Calculations with PBE in the unnamed plane-wave code supply the volume per atom and density of 8 crystals that contain sulfur, which the following table sets side by side. The mean atomic mass does not come from the calculations. It follows directly from the chemical formula.

```
crystal            volume per atom (Å³)  mean atomic mass (u)  density (g/cm³)
BeS4 (P4/mmm)                      17.1                    27              2.7
ZnS3 (P-42_1m)                     27.6                    40              2.4
InS3 (P6_3/m)                      21.1                    53              4.1
ScGa5S (F-43m)                     32.4                    61              3.1
Ga2PtS4 (P3m1)                     24.8                    66              4.4
AgPdS2 (P4/mmm)                    17.1                    70              6.8
Sn4SeS3 (P4/mmm)                   25.7                    81              5.2
PbS (zinc blende)                  36.7                   120              5.4
```

Where the density is higher, the mean atomic mass tends to be higher too. The trend does not hold for BeS4 and ZnS3. The density of BeS4 (2.7 g/cm³) exceeds that of ZnS3 (2.4 g/cm³), while the mean atomic mass of BeS4 (27 u) is lower than the 40 u of ZnS3. Why is ZnS3 less dense than BeS4 when its atoms are heavier? Its volume per atom of 27.6 Å³ exceeds the 17.1 Å³ of BeS4, and since density is mean atomic mass divided by volume per atom, this accounts for it.